## Calculated change in volume per atom and distance to the site's neighbours in point defects in crystals that contain barium

Here 13 point defects in crystals that contain barium are listed with change in volume per atom and distance to the site's neighbours. These values were calculated in SevenNet 0.13.0 with SevenNet-l3i5.

```json
[
  {"crystal": "Ba2Bi", "crystal structure": "I4/mmm", "defect": "25% Sn", "change in volume (%)": -0.122, "mean distance to neighbours (Å)": 3.77},
  {"crystal": "BaLaAlS4", "crystal structure": "P2_1/m", "defect": "Zr-doped, cell of 28 atoms", "change in volume (%)": -1.794, "mean distance to neighbours (Å)": 2.68},
  {"crystal": "BaCaW2O8", "crystal structure": "I-4", "defect": "In-doped, cell of 48 atoms", "change in volume (%)": 1.035, "mean distance to neighbours (Å)": 2.67},
  {"crystal": "BaHfN2", "crystal structure": "P4/nmm", "defect": "Ge-doped, cell of 32 atoms", "change in volume (%)": 5.065, "mean distance to neighbours (Å)": 2.60},
  {"crystal": "BaCuP", "crystal structure": "P6_3/mmc", "defect": "S-doped, cell of 24 atoms", "change in volume (%)": 0.628, "mean distance to neighbours (Å)": 2.56},
  {"crystal": "BaCu2O2", "crystal structure": "I4_1/amd", "defect": "Pb-doped, cell of 30 atoms", "change in volume (%)": 3.515, "mean distance to neighbours (Å)": 2.46},
  {"crystal": "Ba2Cu2SbP", "crystal structure": "P-6m2", "defect": "Ge-doped, cell of 24 atoms", "change in volume (%)": -1.587, "mean distance to neighbours (Å)": 2.38},
  {"crystal": "BaRuO3", "crystal structure": "R-3m", "defect": "F-doped, cell of 30 atoms", "change in volume (%)": 0.361, "mean distance to neighbours (Å)": 2.24},
  {"crystal": "BaZrB2O6", "crystal structure": "R-3", "defect": "In-doped, cell of 40 atoms", "change in volume (%)": 1.002, "mean distance to neighbours (Å)": 2.19},
  {"crystal": "BaSnO3", "crystal structure": "cubic perovskite", "defect": "In-doped, cell of 40 atoms", "change in volume (%)": 1.009, "mean distance to neighbours (Å)": 2.16},
  {"crystal": "BaSrZr2O6", "crystal structure": "I-42m", "defect": "8.33% N", "change in volume (%)": 0.967, "mean distance to neighbours (Å)": 2.15},
  {"crystal": "BaSrZrTiO6", "crystal structure": "F-43m", "defect": "Ta-doped, cell of 40 atoms", "change in volume (%)": 1.346, "mean distance to neighbours (Å)": 2.00},
  {"crystal": "Ba2TiTaO6", "crystal structure": "P4/mmm", "defect": "N-doped, cell of 30 atoms", "change in volume (%)": 0.403, "mean distance to neighbours (Å)": 1.90}
]
```

The distance to the site's neighbours is largest for Ba2Bi with 25% Sn (3.77 Å). It is smallest for N-doped Ba2TiTaO6 (1.90 Å). Across this table, knowing the change in volume per atom of a crystal says little about its distance to the site's neighbours.